### Crystals of space group C2: density, refractive index and band gap

This table covers 16 crystals of space group C2. It shows density, refractive index and band gap. These were computed with r2SCAN, using the unnamed plane-wave code.

| crystal | density (g/cm³) | long-wavelength refractive index | band gap (eV) |
|---|---|---|---|
| YScSi2O7 | 3.751 | 1.794 | 5.3 |
| GaAg2BSe2S2 | 5.305 | 2.705 | 1.7 |
| Mg2GeSnAs2P2 | 3.784 | 3.007 | 1.5 |
| Mg2Cd2Te3Se | 4.679 | 2.420 | 2.0 |
| Mg3ZnTe2Se2 | 3.986 | 2.278 | 2.6 |
| Li2Ga2Se3S | 3.904 | 2.270 | 2.9 |
| B3BiO6 | 4.928 | 1.819 | 4.4 |
| NaLi3Nb4O12 | 4.163 | 1.969 | 4.4 |
| Li2Al2SeS3 | 2.448 | 2.037 | 3.8 |
| Ge2Se3S | 4.208 | 2.493 | 2.1 |
| Y2ScCu2AgO6 | 5.177 | 2.210 | 2.7 |
| Sn2Se3S | 4.425 | 2.436 | 1.8 |
| Zn2Si2AsP3 | 3.774 | 3.137 | 1.5 |
| GeSn3S8 | 3.413 | 2.259 | 2.5 |
| Mg3ZnSe2S2 | 3.174 | 2.101 | 3.2 |
| MgGa2Te2Se2 | 4.701 | 2.599 | 2.0 |

The highest refractive index in the table belongs to Zn2Si2AsP3. The lowest belongs to YScSi2O7. Compare refractive index and band gap. In most cases, the crystal with the higher refractive index has the smaller band gap. Compare Ge2Se3S with Mg2Cd2Te3Se. Ge2Se3S has the higher refractive index: 2.493 against 2.420. Its band gap is larger, though: 2.1 eV against 2.0 eV. 4 crystals here contain oxygen. Their mean refractive index is 1.948. For the others, it is 2.478.